Table entries give the substitution energy and change in volume per atom for 10 bismuth-doped crystals. These values come from r2SCAN calculations carried out in GPAW.

```
crystal,crystal structure,defect,substitution energy (eV),change in volume (%)
RuTe2,Pa-3,"Bi-doped, cell of 24 atoms",1.386,0.77
Li2Cu2TeSe,P4mm,"Bi-doped, cell of 24 atoms",1.444,0.39
SiGe2,I-4m2,"Bi-doped, cell of 30 atoms",1.547,2.44
SiGe,wurtzite,"Bi-doped, cell of 36 atoms",1.787,2.05
Si4GeC,P3m1,"Bi-doped, cell of 24 atoms",2.573,3.35
Be4Te3Se,P-43m,"Bi-doped, cell of 32 atoms",2.585,0.32
VSiC2,P3m1,"Bi-doped, cell of 48 atoms",3.996,2.55
Si5C3,Pm,"Bi-doped, cell of 32 atoms",4.135,2.20
Ti3NbO8,Pmm2,"Bi-doped, cell of 24 atoms",5.197,0.71
Zr3SiO8,Cmmm,"Bi-doped, cell of 24 atoms",8.307,2.19
```

The change in volume per atom and the substitution energy appear to vary independently of each other within this set. The change in volume per atom ranges from 0.32 % for Bi-doped Be4Te3Se to 3.35 % for Bi-doped Si4GeC. The mean change in volume per atom is 2.46 % for the 6 crystals that contain silicon. It is 0.55 % for all other crystals in the table. The defects are neutral. Their energies refer to atoms exchanged with the pure elements.